Using LDA as implemented in GPAW 26.7.0, we computed the band gap and effective electron mass of 11 crystals that contain gallium, and the table shows them side by side.

| crystal | structure | band gap (eV) | electron mass (mₑ) |
|---|---|---|---|
| KGaF4 | I-4m2 | 5.27 | 0.617 |
| ScAl2GaN4 | P3m1 | 3.05 | 0.842 |
| YGaN2 | I-42d | 2.43 | 0.554 |
| GaN | wurtzite | 2.01 | 0.175 |
| AlGaCu2O4 | P-3m1 | 1.46 | 0.556 |
| LiGa2AgSe4 | I-4 | 1.20 | 0.133 |
| GaInS3 | Cm | 0.90 | 0.165 |
| GaInS2 | R3m | 0.89 | 0.147 |
| Ga3AlAs4 | I-42m | 0.82 | 0.051 |
| AlGaAg2Te4 | I-4 | 0.66 | 0.070 |
| ScGaAsP | R3m | 0.66 | 0.531 |

Where the effective electron mass is larger, the band gap is usually larger too. One pair that goes against it is ScGaAsP and LiGa2AgSe4. Although ScGaAsP has the larger effective electron mass, 0.531 mₑ compared with 0.133 mₑ, its band gap of 0.66 eV is smaller than the 1.20 eV of LiGa2AgSe4. At the top stands ScAl2GaN4, whose effective electron mass of 0.842 mₑ is the largest in the table. At the other end lies Ga3AlAs4, at 0.051 mₑ.